Crystals of space group P4/mmm that contain selenium: minimum optical phonon frequency and volume per atom

The minimum optical phonon frequency and volume per atom given here for 17 crystals of space group P4/mmm that contain selenium are computed values. They come from PET-MAD-S 1.6 calculations carried out with UPET.

| crystal | min. optical phonon at Γ (cm⁻¹) | volume per atom (Å³) |
|---|---|---|
| Cd2Pb2TeSe2S | -41.48 | 27.14 |
| Ga2TeSe | -69.62 | 23.12 |
| Ge4Se3S | -148.84 | 21.82 |
| BaZrSeO2 | -107.91 | 19.55 |
| HgSnTeSe | -75.33 | 27.90 |
| Al2TeSe | -129.31 | 20.94 |
| Ge2Pb2TeSe2S | -150.69 | 27.19 |
| Na4SeS | 118.70 | 24.40 |
| GeSnTeSe | -121.23 | 27.30 |
| CaPb3Se2S2 | 14.44 | 27.42 |
| Cd3PtTeSe3 | -53.17 | 22.79 |
| Pb2SeS | -45.31 | 28.16 |
| CdSnTeSe | -66.80 | 27.66 |
| Hf2H4SeS | -339.61 | 19.23 |
| ZnSnTeSe | -102.62 | 25.46 |
| MoTeSe6 | -155.04 | 34.27 |
| Cd6TeSe2S3 | -46.78 | 22.54 |

The data give no sign of a systematic connection between minimum optical phonon frequency and volume per atom. In the series ZnSnTeSe -102.62 cm⁻¹, CdSnTeSe -66.80 cm⁻¹, HgSnTeSe -75.33 cm⁻¹, one element moves down its group. The minimum optical phonon frequency does not change in one direction throughout.

A negative entry among the phonon frequencies marks an imaginary mode. Such a mode means that this form of the structure is not stable.